### Computed bulk modulus, lattice parameter a and elastic constant C44 for a set of crystals with the cubic Laves structure

The entries of the following table give the bulk modulus, lattice parameter a and elastic constant C44 of 14 crystals with the cubic Laves structure, as computed with PET-MAD-S 1.6 in UPET 0.3.1.

```
crystal,bulk modulus (GPa),a (Å),C44 (GPa)
Ru2W,312.0,7.06,121.3
V2W,204.9,6.95,70.9
LaRh2,134.8,7.67,59.2
LaPt2,128.2,7.83,52.4
SrPt2,120.2,7.82,72.1
Au2Bi,114.4,8.04,21.5
ZrAl2,110.9,7.48,92.8
BaPt2,110.7,7.99,49.6
ZrV2,106.8,7.38,22.6
CaPd2,100.3,7.69,45.3
SrPd2,90.7,7.86,37.2
Au2Pb,87.9,8.06,15.7
MgAg2,72.3,7.75,32.8
LaMg2,32.2,8.76,17.9
```

At 312.0 GPa, the bulk modulus of Ru2W is highest among these crystals, and at 32.2 GPa, that of LaMg2 is lowest. The bulk modulus and the elastic constant C44 broadly rise together. Where the bulk modulus is higher, the elastic constant C44 is usually higher too. Comparing Au2Bi with CaPd2 shows a departure from the tendency: Au2Bi has the higher bulk modulus (114.4 GPa versus 100.3 GPa) but the lower elastic constant C44 (21.5 GPa versus 45.3 GPa). LaRh2 and ZrAl2 also go against the tendency. Although the bulk modulus of LaRh2 is higher (134.8 GPa compared with 110.9 GPa for ZrAl2), its elastic constant C44 of 59.2 GPa is lower than the 92.8 GPa found for ZrAl2. For ZrAl2 and BaPt2, the bulk modulus takes almost the same value (110.9 GPa and 110.7 GPa), whereas the elastic constant C44 clearly does not (92.8 GPa and 49.6 GPa).